## Computed densities of states near the Fermi level for crystals that contain silicon

Calculations with LDA in Quantum ESPRESSO provided the densities of states near the Fermi level of 11 crystals that contain silicon, which are listed in the table below. The crystal structures used in these calculations had previously been relaxed with PBEsol. Unlike the other columns, the mean atomic mass is obtained from the formula rather than from the calculations.

| crystal | mean atomic mass (u) | DOS within 0.2 eV of the Fermi level (states/eV per atom) |
|---|---|---|
| Si5C (I-4m2) | 25 | 0.06 |
| TiSi2 (Immm) | 35 | 0.47 |
| CoNiSi2 (P2_1) | 43 | 0.40 |
| CoPd2Si6 (Immm) | 49 | 0.20 |
| ZrCo2Si2 (I4/mmm) | 53 | 0.51 |
| TaSiN2 (P3m1) | 59 | 0.68 |
| NbWSi4 (Cmmm) | 65 | 0.26 |
| TaWSi4 (Cmmm) | 80 | 0.24 |
| NiPtSi (Amm2) | 94 | 0.22 |
| PtSi (Pnma) | 112 | 0.23 |
| Pt6Si2Ge (P31m) | 144 | 0.18 |

Knowing the mean atomic mass of a crystal in this table gives no clear indication of its density of states near the Fermi level. Of all entries, TaSiN2 shows the highest density of states near the Fermi level and Si5C the lowest, with values of 0.68 states/eV per atom and 0.06 states/eV per atom.